Calculated minimum direct gap, shear modulus, Poisson's ratio and bulk modulus for crystals that contain tellurium

Calculations with PBE+D3(BJ) in Quantum ESPRESSO 7.5 gave the minimum direct gap, shear modulus, Poisson's ratio and bulk modulus of 6 crystals that contain tellurium shown in the table.

| crystal | structure | minimum direct gap (eV) | shear modulus (GPa) | Poisson's ratio | bulk modulus (GPa) |
|---|---|---|---|---|---|
| TeSe11 | C2 | 0.37 | 19.17 | 0.2296 | 29.07 |
| BiTeF | P6_3mc | 1.42 | 9.22 | 0.3760 | 34.10 |
| LaTeCl | P6_3mc | 2.36 | 16.84 | 0.3279 | 43.31 |
| HgTe | P3_221 | 0.62 | 15.13 | 0.2812 | 29.53 |
| Sb2Te2ICl | P3m1 | 0.61 | 13.96 | 0.2622 | 24.70 |
| Bi2Te2ICl | P3m1 | 1.03 | 12.53 | 0.2722 | 23.33 |

Among the crystals listed, minimum direct gap is largest for LaTeCl and smallest for TeSe11, with 2.36 eV and 0.37 eV respectively. Minimum direct gap and Poisson's ratio tend to rise together across the table. LaTeCl and BiTeF do not follow this tendency. The minimum direct gap of LaTeCl is larger (2.36 eV vs. 1.42 eV), yet its Poisson's ratio is lower than that of BiTeF (0.3279 vs. 0.3760).